The table below collects the Debye temperature, bulk modulus and maximum zone-centre phonon frequency without LO shift for 12 crystals of space group P3m1, computed with PET-MAD-S 1.6 in UPET 0.3.1.

```
crystal     elastic Debye temperature (K)  bulk modulus (GPa)  max. phonon at Γ, no LO shift (cm⁻¹)
B3SbAsP                               631              134.61                                   744
WMoSiGe                               487              202.15                                   449
ZrCuN2                                485              204.25                                   686
Nb4As3C                               476              176.71                                   590
Ga3P2N                                456              100.76                                   590
Hf3Al2WC2                             434              148.63                                   618
Al3As2P                               422               71.29                                   430
AlInSbN                               287               71.38                                   678
MgZn2Cd3S6                            261               62.63                                   400
MgCu3Se2S2                            243               73.53                                   366
Zn5Hg3SeS7                            238               64.48                                   331
MgHg7Se2S6                            158               52.22                                   350
```

There's a trend here: go to a higher bulk modulus and the Debye temperature tends to be higher too. One exception is ZrCuN2 against B3SbAsP: ZrCuN2 has the higher bulk modulus (204.25 GPa against 134.61 GPa), yet its Debye temperature is lower, 485 K against 631 K. If we take just the 4 crystals that contain sulfur, their bulk modulus averages 63.22 GPa, against 138.72 GPa for the other crystals.